Table of density of states near the Fermi level and maximum atomic spin moment for crystals that contain selenium

Calculations with WC in FLEUR were carried out for 7 crystals that contain selenium, and the resulting density of states near the Fermi level and maximum atomic spin moment are tabulated below. The crystal structures were relaxed with PBE before these calculations.

| crystal | DOS within 0.2 eV of the Fermi level (states/eV per atom) | max. spin moment of an atom (μB) |
|---|---|---|
| MnCrSe2 (P4/mmm) | 0.484 | 4.22 |
| CrSe (NiAs type) | 0.594 | 3.45 |
| CrSe (wurtzite) | 0.729 | 3.52 |
| VSe (NiAs type) | 0.822 | 1.84 |
| PtMoSe4 (Cmmm) | 0.832 | 0.50 |
| VMoSe4 (Cmmm) | 0.881 | 0.38 |
| HoSe (rock salt) | 8.512 | 3.36 |

Among the crystals listed, the maximum atomic spin moment is largest for MnCrSe2 at 4.22 μB and smallest for VMoSe4 at 0.38 μB. A tendency is seen for the maximum atomic spin moment to be smaller in crystals whose density of states near the Fermi level is higher. An exception is HoSe: its density of states near the Fermi level is higher than that of PtMoSe4 (8.512 states/eV per atom against 0.832 states/eV per atom), yet its maximum atomic spin moment is larger (3.36 μB against 0.50 μB). Crystals that contain chromium, 3 in number, have a mean maximum atomic spin moment of 3.73 μB. For the others the mean is 1.52 μB.